Calculated minimum direct gap, ionisation energy and electron affinity of films with (100) faces that contain oxygen

The table below lists the minimum direct gap, ionisation energy and electron affinity of 11 films with (100) faces that contain oxygen, all calculated with PBE+D3(BJ) in GPAW. All calculations start from structures that were relaxed with PBEsol in a previous step.

```json
[
  {"crystal": "MgSiO3(100)", "crystal structure": "C2/m", "film": "20.7 Å", "minimum direct gap (eV)": 3.399, "ionisation energy (eV)": 6.5, "electron affinity (eV)": 3.155},
  {"crystal": "SiGeO4(100)", "crystal structure": "Cmmm", "film": "6.1 Å", "minimum direct gap (eV)": 3.136, "ionisation energy (eV)": 8.1, "electron affinity (eV)": 4.919},
  {"crystal": "GaInO3(100)", "crystal structure": "C2/m", "film": "6.4 Å", "minimum direct gap (eV)": 1.989, "ionisation energy (eV)": 6.8, "electron affinity (eV)": 4.882},
  {"crystal": "MgPbO2(100)", "crystal structure": "P4/nmm", "film": "6.0 Å", "minimum direct gap (eV)": 1.599, "ionisation energy (eV)": 4.6, "electron affinity (eV)": 3.006},
  {"crystal": "SnO2(100)", "crystal structure": "rutile", "film": "7.2 Å", "minimum direct gap (eV)": 1.683, "ionisation energy (eV)": 7.8, "electron affinity (eV)": 6.184},
  {"crystal": "Sb2PClO(100)", "crystal structure": "P4/nmm", "film": "3.9 Å", "minimum direct gap (eV)": 0.811, "ionisation energy (eV)": 4.7, "electron affinity (eV)": 3.858},
  {"crystal": "GeO2(100)", "crystal structure": "rutile", "film": "11.1 Å", "minimum direct gap (eV)": 1.931, "ionisation energy (eV)": 8.1, "electron affinity (eV)": 6.212},
  {"crystal": "Ga2O3(100)", "crystal structure": "C2/m", "film": "6.0 Å", "minimum direct gap (eV)": 2.252, "ionisation energy (eV)": 7.2, "electron affinity (eV)": 4.936},
  {"crystal": "Mg4ZnO5(100)", "crystal structure": "–", "film": "13 Å, Mg at the surface", "minimum direct gap (eV)": 0.222, "ionisation energy (eV)": 4.3, "electron affinity (eV)": 4.048},
  {"crystal": "GeSnO4(100)", "crystal structure": "P-42_1m", "film": "6.9 Å", "minimum direct gap (eV)": 1.745, "ionisation energy (eV)": 7.8, "electron affinity (eV)": 6.059},
  {"crystal": "Mg10Zn3Sn2O15(100)", "crystal structure": "–", "film": "13 Å, Sn at the surface", "minimum direct gap (eV)": 1.205, "ionisation energy (eV)": 5.2, "electron affinity (eV)": 4.224}
]
```

The electron affinity ranges from 3.006 eV for MgPbO2(100) up to 6.212 eV for GeO2(100). There is a general tendency in the table for the ionisation energy to increase as the electron affinity increases. Contrary to this tendency, SnO2(100) has a larger electron affinity than SiGeO4(100) (6.184 eV against 4.919 eV), while its ionisation energy is lower (7.8 eV against 8.1 eV). Compare also Mg4ZnO5(100) with MgSiO3(100). Although Mg4ZnO5(100) has the larger electron affinity, 4.048 eV as opposed to 3.155 eV, the ionisation energy of Mg4ZnO5(100) is lower: 4.3 eV against 6.5 eV for MgSiO3(100). Grouping the crystals gives the following means for the electron affinity: 3.608 eV for the 4 that contain magnesium, and 5.293 eV for the remainder.